For 11 crystals that contain oxygen we compute the maximum instantaneous d-shell moment and maximum lasting d-shell moment with PBEsol+DMFT, using w2dynamics, and collect the results in the table below. The crystal structures used here come from an earlier relaxation with PBEsol. The calculations assume a paramagnet at 600 K. Unlike the other columns, the mean atomic mass requires no calculation, since the formula determines it.

\begin{tabular}{lrrr}
\hline
crystal & mean atomic mass (u) & max. instantaneous moment of a d shell (μB) & max. lasting moment of a d shell (μB) \\
\hline
Gd2CuO4 (I4/mmm) & 63.15 & 0.787 & 0.2 \\
Lu2CuO4 (I4/mmm) & 68.21 & 0.800 & 0.2 \\
NdCuO3 (cubic perovskite) & 51.16 & 0.945 & 0.1 \\
Cd5CuO6 (P31m) & 60.13 & 0.976 & 0.9 \\
Ba2NiPtO6 (P3m1) & 62.44 & 1.189 & 0.0 \\
NbGe3O8 (Cmmm) & 36.57 & 1.428 & 0.2 \\
TiVO4 (Cmmm) & 27.13 & 1.545 & 0.9 \\
NiO (R-3m) & 37.35 & 1.908 & 1.9 \\
CaCo2O6 (P-31m) & 28.22 & 1.987 & 1.4 \\
VSnO2 (R-3m) & 50.41 & 2.159 & 1.9 \\
Ba2FePbO6 (Fm-3m) & 63.37 & 3.687 & 3.5 \\
\hline
\end{tabular}

On the whole, the maximum lasting d-shell moment grows with the maximum instantaneous d-shell moment, although the trend admits exceptions. One exception concerns Ba2NiPtO6 and Gd2CuO4: Ba2NiPtO6 has the larger maximum instantaneous d-shell moment, 1.189 μB compared with 0.787 μB, but its maximum lasting d-shell moment, 0.0 μB, is smaller than the 0.2 μB of Gd2CuO4. Averaged over the 4 crystals that contain copper, the maximum lasting d-shell moment is 0.4 μB. For the rest of the table it is 1.4 μB.